The table below lists the formation energy, density and mean nearest-neighbour distance of 15 crystals of space group I-42d, calculated with HSE06 in VASP 6.6.1.

\begin{tabular}{lrrr}
\hline
crystal & formation energy (eV/atom) & density (g/cm³) & mean nearest-neighbour distance (Å) \\
\hline
MgHgS2 & -0.878 & 4.95 & 2.48 \\
ZnPbP2 & -0.040 & 5.80 & 2.45 \\
MgCN2 & -0.613 & 1.90 & 1.43 \\
AlAuSe2 & -0.609 & 6.55 & 2.46 \\
MgGeN2 & -0.657 & 4.45 & 1.92 \\
InCuTe2 & -0.432 & 5.89 & 2.66 \\
LiGaS2 & -1.144 & 2.92 & 2.32 \\
KGaS2 & -1.108 & 2.82 & 2.50 \\
Cd2TeS & -0.645 & 5.31 & 2.63 \\
NaGaS2 & -1.066 & 2.82 & 2.41 \\
Zn2GeO4 & -1.686 & 5.18 & 1.82 \\
TlCuSe2 & -0.328 & 6.86 & 2.50 \\
ZnP2C & 0.495 & 2.33 & 1.82 \\
ZnSnP2 & -0.250 & 4.49 & 2.43 \\
ZnGeAs2 & -0.248 & 5.26 & 2.45 \\
\hline
\end{tabular}

The mean nearest-neighbour distance ranges from 1.43 Å for MgCN2 to 2.66 Å for InCuTe2. On the whole, the density tends to be higher where the mean nearest-neighbour distance is larger. Compare KGaS2 and Zn2GeO4: the mean nearest-neighbour distance is larger for KGaS2 (2.50 Å, against 1.82 Å), but the density is lower (2.82 g/cm³, against 5.18 g/cm³). The mean nearest-neighbour distance rises steadily along the series LiGaS2 2.32 Å, NaGaS2 2.41 Å, KGaS2 2.50 Å, in which one element descends its group of the periodic table.